## Mean nearest-neighbour distance and density of crystals that contain germanium

Let's look at 10 crystals that contain germanium. We use GPAW 26.7.0 with PBEsol to calculate their mean nearest-neighbour distance and density, and the table sums them up. The mean atomic mass in the table doesn't come from the calculations. We get it straight from the formula.

| crystal | mean atomic mass (u) | mean nearest-neighbour distance (Å) | density (g/cm³) |
|---|---|---|---|
| PdPt5SiGe2 (Amm2) | 139.5 | 2.489 | 15.6 |
| AlPd2Ge (C222) | 78.1 | 2.540 | 8.6 |
| Ni4SiGe (Pmn2_1) | 55.9 | 2.329 | 8.4 |
| HfVSi2Ge2 (F222) | 71.8 | 2.586 | 7.9 |
| Ge4TeSe2S (C2/m) | 76.0 | 2.764 | 5.8 |
| Ge11Sn5 (P3m1) | 87.0 | 2.526 | 5.5 |
| Si4Ge3Sn2C3 (P3m1) | 50.3 | 2.137 | 4.8 |
| GeS2 (Pa-3) | 45.6 | 2.437 | 4.3 |
| Si8Ge7C (F-43m) | 46.6 | 2.262 | 3.9 |
| Si7Ge (P3m1) | 33.7 | 2.361 | 2.7 |

If we compare any two crystals, the one with the higher density most often has the higher mean atomic mass as well. One exception shows up with Ni4SiGe and Ge11Sn5: Ni4SiGe has the higher density (8.4 g/cm³ against 5.5 g/cm³), and still its mean atomic mass is lower, 55.9 u against 87.0 u. Ge11Sn5 has the heavier atoms, yet it is the less dense of the two. The reason is that its atoms take up more room, 26.407 Å³ per atom against 11.082 Å³ for Ni4SiGe. Density is mean atomic mass over volume per atom, so the extra volume outweighs the extra mass. If we scan the density column, PdPt5SiGe2 comes out on top and Si7Ge ends up at the bottom.